## Computed distance to the site's neighbours and maximum atomic spin moment for point defects in crystals that contain lanthanum

The table holds 12 point defects in crystals that contain lanthanum with their distance to the site's neighbours and maximum atomic spin moment, all calculated with PBEsol using VASP 6.6.1.

| crystal | crystal structure | defect | mean distance to neighbours (Å) | max. spin moment of an atom (μB) |
|---|---|---|---|---|
| LaCeH4 | R-3m | 25% Sr | 2.4818 | 0.77 |
| La2ScAlO6 | R-3 | Ti-doped, cell of 40 atoms | 2.0093 | 0.69 |
| LaCo2Ge2 | I4/mmm | 25% Bi | 2.5642 | 0.74 |
| LaNi5 | P6/mmm | 3.33% Zn | 2.4447 | 0.27 |
| LaYNb2O8 | C2 | 6.25% P | 2.2955 | 0.25 |
| LaOs4As12 | Im-3 | Mo-doped, cell of 34 atoms | 2.5101 | 1.24 |
| LaAlO3 | Imma | 12.5% Zn | 2.0038 | 0.11 |
| LaB2ClO4 | P-1 | F-doped, cell of 32 atoms | 1.4810 | 0.34 |
| LaY2AlO6 | R3 | 16.7% N | 2.2372 | 0.48 |
| La3FeO6 | R3 | 16.7% N | 1.7738 | 2.99 |
| LaAuO2 | R-3m | 14.3% Ni | 1.7583 | 0.85 |
| LaCuO2 | R-3m | Ni-doped, cell of 32 atoms | 1.7596 | 0.84 |

The maximum atomic spin moment runs from 0.11 μB for LaAlO3 with 12.5% Zn up to 2.99 μB for La3FeO6 with 16.7% N. There is no clear trend linking the maximum atomic spin moment to the distance to the site's neighbours across these rows.